Here we collect 21 films that contain cadmium. For each one the table gives the surface energy, minimum direct gap and ionisation energy, calculated with PBE using Quantum ESPRESSO 7.5.

```
crystal            crystal structure    film  surface energy (J/m²)  minimum direct gap (eV)  ionisation energy (eV)
MgZn4CdO6(010)                    Cm  15.1 Å                  0.838                    1.167                     6.3
ZnCdO2(010)                   Pmc2_1  18.2 Å                  0.735                    0.347                     5.5
Li2ZnCdP2(11-20)                 R3m   4.2 Å                  0.484                    1.411                     4.2
Ga4CdAs4Se(11-20)                R3m   8.2 Å                  0.459                    1.129                     5.1
LiCdAs(110)             half-Heusler   4.5 Å                  0.431                    0.982                     4.3
SrCd2P2(0001)                  P-3m1  14.6 Å                  0.418                    0.683                     4.2
BaCd2Sb2(11-20)                P-3m1   7.3 Å                  0.404                    0.459                     3.8
CdZnS2(11-20)                    R3m   6.0 Å                  0.363                    1.998                     6.0
CdF2(111)                   fluorite   9.5 Å                  0.324                    3.330                     8.3
ZnCd2Se2S(010)                    Cm   6.3 Å                  0.323                    1.652                     5.8
Cd5Se4S(11-20)                   R3m   6.5 Å                  0.307                    1.505                     5.7
CdS(110)                 zinc blende   4.2 Å                  0.282                    2.065                     6.0
MgCdSe2(11-20)                  P3m1   4.3 Å                  0.278                    2.579                     6.2
Zn3Cd2S5(11-20)                  R3m   4.0 Å                  0.253                    2.451                     6.1
Cd5Te3Se2(010)                    Cm   9.1 Å                  0.208                    1.330                     5.5
Cd5TeSe4(100)                  I-4m2   4.5 Å                  0.206                    1.641                     5.5
CdHgSeS(11-20)                  P3m1   6.5 Å                  0.194                    1.453                     5.8
ZnCd2Te3(100)                  I-4m2   4.6 Å                  0.168                    1.946                     5.3
Cd2AsCl(11-20)                  P3m1   6.8 Å                  0.139                    1.035                     5.3
HgCdTe2(11-20)                  P3m1   7.0 Å                  0.134                    1.339                     5.3
CdSiO3(100)                     C2/m  20.2 Å                  0.085                    2.052                     7.0
```

On the whole, a higher ionisation energy goes with a larger minimum direct gap in this table. Expect some exceptions. Compare MgZn4CdO6(010) with ZnCd2Te3(100): MgZn4CdO6(010) has a higher ionisation energy (6.3 eV versus 5.3 eV), and still its minimum direct gap of 1.167 eV is smaller than the 1.946 eV of ZnCd2Te3(100). The minimum direct gap ranges from 0.347 eV for ZnCdO2(010) up to 3.330 eV for CdF2(111). MgZn4CdO6(010) and MgCdSe2(11-20) have nearly the same ionisation energy (6.3 eV and 6.2 eV), but their minimum direct gap differs clearly: 1.167 eV against 2.579 eV.